Data set: volume per atom and density of crystals that contain magnesium

We calculate the volume per atom and density of 15 crystals that contain magnesium with PET-MAD-S 1.6, running UPET 0.3.1, and collect the results in this table. The mean atomic mass does not come from the calculations. It follows directly from the formula.

```
crystal                    volume per atom (Å³)  mean atomic mass (u)  density (g/cm³)
Mg2Bi (Amm2)                               25.6                 85.86              5.6
MgZn2Te3 (Cm)                              30.2                 89.64              4.9
Mg3Zn5Te8 (Cm)                             30.4                 88.79              4.9
MgZn6HgS8 (P3m1)                           20.7                 54.60              4.4
BaNa2MgP2O8 (P-3)                          12.1                 28.40              3.9
Mg2TiSiO6 (R3)                              9.4                 22.06              3.9
Mg4Te3Se (P3m1)                            31.8                 69.87              3.6
Mg4CdSe4S (Imm2)                           26.1                 55.76              3.6
Ba2MgCl6 (P-3m1)                           29.0                 56.85              3.3
NaMgF3 (Cmcm)                              10.9                 20.86              3.2
RbMgH3 (cubic perovskite)                  13.6                 22.56              2.7
Ca3MgC4N8 (R-3m)                           13.6                 19.04              2.3
KMg2AsS (I-4m2)                            29.2                 38.94              2.2
Mg3Sc (Cu3Au type)                         23.2                 29.47              2.1
Mg4H7F (Amm2)                              10.2                 10.27              1.7
```

The table's largest volume per atom belongs to Mg4Te3Se (31.8 Å³), its smallest to Mg2TiSiO6 (9.4 Å³). The data show a tendency for the mean atomic mass to follow the volume per atom, so crystals with a larger volume per atom mostly show a higher mean atomic mass. The tendency does not hold for KMg2AsS and Mg2Bi. Although KMg2AsS has a larger volume per atom (29.2 Å³, against 25.6 Å³ for Mg2Bi), its mean atomic mass of 38.94 u is lower than the 85.86 u of Mg2Bi. One more exception comes from Mg4Te3Se and MgZn2Te3. Although Mg4Te3Se has the larger volume per atom, 31.8 Å³ compared with 30.2 Å³, its mean atomic mass of 69.87 u is lower than the 89.64 u of MgZn2Te3.

Some of these crystals exist only on paper, and the calculations do not show whether all of them can be made.